Computed distance to the site's neighbours, maximum gap near the Fermi level, change in volume per atom and substitution energy of selected point defects in crystals that contain oxygen

The table lists the distance to the site's neighbours, maximum gap near the Fermi level, change in volume per atom and substitution energy of 7 point defects in crystals that contain oxygen, calculated with PBEsol in the unnamed plane-wave code.

| crystal | crystal structure | defect | mean distance to neighbours (Å) | max. gap near the Fermi level (eV) | change in volume (%) | substitution energy (eV) |
|---|---|---|---|---|---|---|
| CsLiMoO4 | F-43m | Pb-doped, cell of 28 atoms | 2.315 | 3.7 | 14.4 | 4.955 |
| LaYNb2O8 | C2 | Ti-doped, cell of 24 atoms | 1.862 | 3.5 | -0.7 | 1.722 |
| ZrO2 | P4_2/nmc | Gd-doped, cell of 24 atoms | 2.284 | 3.2 | 2.0 | 2.378 |
| MgTaNbO6 | P-42_1m | Zr-doped, cell of 36 atoms | 2.078 | 2.7 | 1.3 | 0.308 |
| KNaTa2O6 | P4/mmm | Cl-doped, cell of 40 atoms | 2.394 | 2.3 | 2.1 | 3.667 |
| SrTiO3 | cubic perovskite | N-doped, cell of 40 atoms | 1.953 | 1.2 | 0.5 | 5.347 |
| GeO2 | P3_121 | Ni-doped, cell of 27 atoms | 1.791 | 1.2 | 0.2 | 5.264 |

Among the listed crystals, change in volume per atom is largest for Pb-doped CsLiMoO4 (14.4 %) and smallest for Ti-doped LaYNb2O8 (-0.7 %). A larger distance to the site's neighbours is mostly accompanied by a larger change in volume per atom. Compared with Ni-doped GeO2, Ti-doped LaYNb2O8 has a larger distance to the site's neighbours (1.862 Å against 1.791 Å), while its change in volume per atom is smaller (-0.7 % against 0.2 %). All defects are neutral, and their energies refer to exchange of atoms with the pure elements.